Crystals of space group C2/m that contain nitrogen: longitudinal speed of sound and band gap

Each of the 14 crystals of space group C2/m that contain nitrogen in the table was calculated with PBE in the unnamed plane-wave code, and the table gives the resulting longitudinal speed of sound and band gap.

```
crystal     longitudinal speed of sound (km/s)  band gap (eV)
Ti2AlN3                                 10.157            0.0
Sc2AlN3                                  9.954            0.5
Sc6AlN7                                  9.790            0.2
Sc3AlN4                                  9.759            0.3
YAl5N6                                   9.589            2.0
Sc4AlGaN6                                8.943            0.6
Ga3AlN4                                  8.076            1.0
Nb3CN2                                   7.927            0.0
WMo3N4                                   7.782            0.0
Sc4In3N7                                 7.371            1.4
ZrHfN2                                   6.633            0.0
Hf3Ti2N5                                 6.621            0.0
CaMg2AsN                                 5.432            0.6
Sr2SiN2Cl2                               4.346            2.6
```

The band gap and the longitudinal speed of sound vary largely independently of one another across the table. In longitudinal speed of sound, the table spans from Sr2SiN2Cl2, at 4.346 km/s, up to Ti2AlN3, at 10.157 km/s.